**Values of elastic constant C44 and density in crystals that contain indium**

For 8 crystals that contain indium, we calculated the elastic constant C44 and density with MACE-MPA-0, using MACE. The results are collected in the table below.

```
crystal,structure,C44 (GPa),density (g/cm³)
AlGa4InP6,R3,36,3.8
LiInSn,half-Heusler,11,5.1
AlIn2N3,P-3m1,105,7.2
AlInO3,R-3,80,5.8
InCuSn2O6,R3,34,6.6
Al3Ga3In2N8,P-4,134,5.4
ScIn3O6,R32,63,6.2
In3Ag2,P-3m1,9,7.8
```

The elastic constant C44 and the density vary largely independently of each other across the table. In3Ag2 has the highest density in the table, at 7.8 g/cm³, and AlGa4InP6 has the lowest density, at 3.8 g/cm³.